Crystals that contain antimony compared by minimum direct gaps

For a first look at crystals that contain antimony, the table shows the minimum direct gaps of 7 of them, as calculated with B3LYP in VASP. The crystal structures themselves come from an earlier relaxation with r2SCAN, a separate method. One column is different from the rest: the mean atomic mass follows from the formula and is not a calculated result.

| crystal | structure | minimum direct gap (eV) | mean atomic mass (u) |
|---|---|---|---|
| NaSbO3 | R-3 | 5.079 | 38.55 |
| KSbO3 | R-3 | 5.057 | 41.77 |
| TlSbO3 | R-3 | 3.827 | 74.83 |
| Al7Sb2As2P3 | R3m | 1.900 | 48.23 |
| CuAgSb2Se4 | Pmn2_1 | 1.627 | 91.35 |
| ZnInSbTe | R3m | 1.107 | 107.39 |
| AlGaIn2Sb4 | Amm2 | 0.894 | 101.67 |

As a general tendency, the mean atomic mass is lower where the minimum direct gap is larger. Here is one case that does not fit: the minimum direct gap is 3.827 eV for TlSbO3 and 1.900 eV for Al7Sb2As2P3, while the mean atomic mass is 74.83 u for TlSbO3 and 48.23 u for Al7Sb2As2P3, so TlSbO3 has the higher mean atomic mass of the two. The largest minimum direct gap belongs to NaSbO3 (5.079 eV), and the smallest to AlGaIn2Sb4 (0.894 eV).